Here we give the band gaps of 10 crystals that contain oxygen. The values come from PBEsol+U calculations in SIESTA. The structures used here come from an earlier relaxation with PBEsol. The mean atomic mass is not a calculated result. It follows from the formula.

| crystal | structure | band gap (eV) | mean atomic mass (u) |
|---|---|---|---|
| MnNiO3 | R3 | 1.66 | 32 |
| NaLiCu2O2 | Immm | 1.75 | 32 |
| SrTiSnPbO6 | P4mm | 2.09 | 56 |
| TiO2 | P4_2/mnm | 2.09 | 27 |
| TiO2 | I4_1/amd | 2.41 | 27 |
| HfSnO4 | Cm | 2.43 | 60 |
| TiO2 | Pbca | 2.56 | 27 |
| ZrTiO4 | P-4m2 | 2.78 | 34 |
| La2MoO6 | I-42m | 3.60 | 52 |
| TiSiO4 | P2 | 4.28 | 23 |

Of all crystals here, TiSiO4 has the largest band gap. Its value is 4.28 eV. The smallest band gap belongs to MnNiO3, with 1.66 eV. No clear pattern connects the mean atomic mass with the band gap in this table.